Values of distance to the site's neighbours and change in volume per atom in point defects in crystals that contain sulfur

Below you will find 11 point defects in crystals that contain sulfur, each with its distance to the site's neighbours and change in volume per atom as calculated in MACE with MACE-MPA-0.

| crystal | crystal structure | defect | mean distance to neighbours (Å) | change in volume (%) |
|---|---|---|---|---|
| Mg3Se2S | P3m1 | Cl-doped, cell of 24 atoms | 2.7883 | 0.37 |
| Al2S3 | P6_1 | Cl-doped, cell of 30 atoms | 2.6762 | 0.25 |
| Mg2SeS | R3m | Cd-doped, cell of 28 atoms | 2.6309 | 0.73 |
| Zn2TeS | R3m | Sb-doped, cell of 28 atoms | 2.5723 | -0.49 |
| Mg2Cd4Se3S3 | P-3m1 | Br-doped, cell of 36 atoms | 2.9168 | 2.11 |
| BeAg2SnS4 | I-4 | In-doped, cell of 32 atoms | 2.4967 | -0.02 |
| CdHgTeS | Pmm2 | Bi-doped, cell of 32 atoms | 2.9087 | 1.58 |
| TaCuS2 | P6_3mc | V-doped, cell of 32 atoms | 2.4355 | -0.71 |
| ZnHgTeS | R3m | Cl-doped, cell of 32 atoms | 2.9817 | 1.61 |
| Na4Ag4Te2SeS | I4mm | Zn-doped, cell of 24 atoms | 3.0706 | 2.63 |
| Cd6Se5S | R3 | In-doped, cell of 24 atoms | 2.6592 | 0.48 |

The change in volume per atom is largest for Zn-doped Na4Ag4Te2SeS (2.63 %) and smallest for V-doped TaCuS2 (-0.71 %). The distance to the site's neighbours and the change in volume per atom mostly move together in this table, with a larger distance to the site's neighbours usually meaning a larger change in volume per atom. The tendency does not hold for Cl-doped Mg3Se2S and Cd-doped Mg2SeS. Although Cl-doped Mg3Se2S has a larger distance to the site's neighbours (2.7883 Å against 2.6309 Å), its change in volume per atom (0.37 %) is smaller than that of Cd-doped Mg2SeS (0.73 %).